## Calculated distance to the site's neighbours, maximum atomic spin moment and gap between filled and empty levels for bismuth-doped crystals

Below are 10 bismuth-doped crystals, each with its distance to the site's neighbours, maximum atomic spin moment and gap between filled and empty levels as calculated with PBEsol in the unnamed plane-wave code.

| crystal | crystal structure | defect | mean distance to neighbours (Å) | max. spin moment of an atom (μB) | gap between filled and empty levels (eV) |
|---|---|---|---|---|---|
| SiGeO4 | C2 | Bi-doped, cell of 36 atoms | 2.11 | 0.17 | 0.36 |
| La2MgGeO6 | R-3 | Bi-doped, cell of 70 atoms | 2.15 | 0.17 | 0.29 |
| Al2SeS | – | Bi-doped, sheet, cell of 32 atoms | 2.78 | 0.19 | 0.26 |
| Si5GeN8 | I-4 | Bi-doped, cell of 56 atoms | 2.17 | 0.13 | 0.24 |
| Sn2O3 | – | Bi-doped, sheet, cell of 30 atoms | 2.33 | 0.12 | 0.09 |
| SiS2 | I-42d | Bi-doped, cell of 48 atoms | 2.59 | 0.12 | 0.03 |
| CdS | wurtzite | Bi-doped, cell of 36 atoms | 2.80 | 0.19 | 0.00 |
| BaTe | rock salt | Bi-doped, cell of 32 atoms | 3.51 | 0.39 | 0.00 |
| MgSe | rock salt | Bi-doped, cell of 54 atoms | 2.87 | 0.29 | 0.00 |
| KLuS2 | C2/m | Bi-doped, −1.5% biaxial strain in the (10-10) plane, cell of 36 atoms | 3.00 | 0.28 | 0.00 |

Crystals with a larger maximum atomic spin moment mostly have a larger distance to the site's neighbours too. Bi-doped Sn2O3 and Bi-doped SiGeO4 are one counterexample. The maximum atomic spin moment of Bi-doped SiGeO4 (0.17 μB) is larger than that of Bi-doped Sn2O3 (0.12 μB), but the distance to the site's neighbours of Bi-doped SiGeO4 (2.11 Å) is smaller than that of Bi-doped Sn2O3 (2.33 Å). If we group by whether the crystals contain silicon, the 3 that do average 0.14 μB in maximum atomic spin moment, and the others 0.23 μB.